I used UPET 0.3.1 with PET-OMAD-S to calculate the formation energy, maximum zone-centre phonon frequency without LO shift, minimum optical phonon frequency and mean nearest-neighbour distance of 8 crystals of space group R-3m that contain selenium. The table collects the results.

| crystal | formation energy (eV/atom) | max. phonon at Γ, no LO shift (cm⁻¹) | min. optical phonon at Γ (cm⁻¹) | mean nearest-neighbour distance (Å) |
|---|---|---|---|---|
| NaInSe2 | −0.800 | 198.94 | 93 | 2.8240 |
| CdPbSe2 | −0.505 | 157.37 | 63 | 2.8842 |
| CsLaSe2 | −1.692 | 139.33 | 54 | 3.1694 |
| Pb2TeSe | −0.447 | 117.25 | 47 | 3.1022 |
| Sn2SeS | −0.451 | 172.57 | 31 | 2.9012 |
| Sn2TeSe | −0.367 | 128.69 | 29 | 3.0252 |
| Zn7Te6Se | −0.198 | 153.49 | −49 | 2.7845 |
| Ge2TeSe | −0.159 | 165.35 | −75 | 2.8350 |

Where the minimum optical phonon frequency is higher, the formation energy tends to be lower. One deviation concerns NaInSe2 and CsLaSe2: with 93 cm⁻¹ against 54 cm⁻¹, NaInSe2 has the higher minimum optical phonon frequency, yet its formation energy, −0.800 eV/atom, is higher than the −1.692 eV/atom of CsLaSe2. The minimum optical phonon frequency of NaInSe2, 93 cm⁻¹, is the highest in the table, and that of Ge2TeSe, −75 cm⁻¹, is the lowest.

I list imaginary phonon frequencies as negative numbers in this table. Wherever one appears, the structure is not stable in the form given.